The table below lists the band gaps of 15 crystals that contain lutetium, calculated with r2SCAN in the unnamed plane-wave code. Structure relaxation had been done in advance, with PBE. The mean atomic mass was not a result of the calculations. It follows from the formula.

| crystal | structure | band gap (eV) | mean atomic mass (u) |
|---|---|---|---|
| LuZrAuPt3 | Cm | 0.000 | 174.7 |
| LuTaP2Cl2 | R-3m | 0.000 | 81.5 |
| LuZrAu4 | C2/m | 0.000 | 175.7 |
| LuTlTeSe | R3m | 1.197 | 146.5 |
| KLuAg8Sb4 | C2/m | 0.000 | 111.7 |
| LuYAl2O6 | P4/mmm | 3.467 | 41.4 |
| LuTaO4 | Pnc2 | 4.234 | 70.0 |
| LuYTa2O8 | P2 | 4.653 | 62.8 |
| LuAgSO | I-4m2 | 0.149 | 82.7 |
| LuScAl2O6 | P-3m1 | 4.469 | 37.0 |
| LuAl3O6 | R3 | 5.657 | 35.2 |
| LuZrPt4 | C2/m | 0.000 | 174.4 |
| LuTaO4 | P2/c | 4.825 | 70.0 |
| Lu2Ni3Si5 | Ibam | 0.000 | 66.6 |
| LuTaO4 | P1 | 3.595 | 70.0 |

Averaged over the 8 crystals that contain oxygen, the band gap was 3.881 eV. For the remaining crystals the mean was 0.171 eV. On the whole, the mean atomic mass tended to be lower where the band gap was larger. LuTlTeSe and Lu2Ni3Si5 went against the tendency. The band gap was larger for LuTlTeSe (1.197 eV) than for Lu2Ni3Si5 (0.000 eV), while the mean atomic mass of LuTlTeSe (146.5 u) was higher than that of Lu2Ni3Si5 (66.6 u).